The band gap and formation energy of 12 crystals that contain potassium are collected here. Each value is the result of a calculation with PBEsol in VASP.

```
crystal	structure	band gap (eV)	formation energy (eV/atom)
KMo2O4	spinel	0.00	-1.5298
KIn9CoNi	P-6m2	0.00	-0.1298
KTcS4	I4_1/a	0.41	-0.4317
K5AuAsP	P6_3mc	0.45	-0.3969
K2PtC2	P-3m1	0.86	-0.0392
K2ScAuCl6	Fm-3m	1.88	-1.6220
KPbBr3	Amm2	2.00	-1.3465
KLuS2	R-3m	2.10	-1.8820
KBiF6	P4_2/mcm	2.99	-2.2118
RbKNaInCl6	F-43m	3.14	-1.6512
KLaO2	R-3m	3.75	-2.7264
K2Na3Cl5	I4/mmm	4.81	-1.8660
```

Among these crystals, K2PtC2 has the highest formation energy (-0.0392 eV/atom) and KLaO2 the lowest formation energy (-2.7264 eV/atom). There is a broad trend in the table. A larger band gap tends to go with a lower formation energy, though not in every case. K2PtC2 and KMo2O4 go against this. Although K2PtC2 has the larger band gap of the two (0.86 eV and 0.00 eV), its formation energy of -0.0392 eV/atom is higher than the -1.5298 eV/atom of KMo2O4.

Band gaps calculated with PBEsol are usually smaller than measured ones. Such calculations leave open whether every one of these crystals can be made. Some of them exist only on paper.